For 13 point defects in crystals that contain phosphorus, the table reports change in volume per atom and distance to the site's neighbours. All entries come from PBEsol calculations run in VASP.

```
crystal     crystal structure                                         defect  change in volume (%)  mean distance to neighbours (Å)
Ga4Sb3P                 P-43m                                       16.7% Te                  1.75                            2.727
GaIn2P3                  P3m1                                       8.33% Ge                  0.78                            2.574
In5As4P                   R3m                     Te-doped, cell of 30 atoms                  2.36                            2.882
Al4Ga2As5P               P3m1                                         25% Be                 −4.72                            2.299
Ga2AsP                  P-4m2  25% Si, +1% biaxial strain in the (001) plane                 −3.14                            2.319
GaIn3P4                 P-43m                                         25% Te                 11.51                            2.855
In2AsP                   P3m1                                         25% Ge                 −3.50                            2.483
GaInP2                     Pm                     Sn-doped, cell of 24 atoms                  2.74                            2.622
AlGa3PN3                 P3m1                                       16.7% Si                 −0.97                            1.978
Ga2InAs2P                P3m1                                         25% Se                  2.17                            2.679
AlGa3P4                  Pmm2                     Si-doped, cell of 32 atoms                 −0.89                            2.276
Al2GaInP4                 R3m                     Si-doped, cell of 32 atoms                  0.66                            2.415
BaPCl                      Cc   25% S, −3% biaxial strain in the (001) plane                  0.42                            2.103
```

Crystals with a larger distance to the site's neighbours mostly have a larger change in volume per atom as well, though not without exceptions. In2AsP with 25% Ge and BaPCl with 25% S run against this tendency: In2AsP with 25% Ge has the larger distance to the site's neighbours of the two (2.483 Å against 2.103 Å), yet its change in volume per atom is smaller (−3.50 % against 0.42 %). Splitting the table, the 7 crystals that contain indium average 2.644 Å in distance to the site's neighbours, while the others average 2.284 Å. Similar distance to the site's neighbours need not mean similar change in volume per atom: Te-doped In5As4P (2.882 Å, 2.36 %) and GaIn3P4 with 25% Te (2.855 Å, 11.51 %) show this.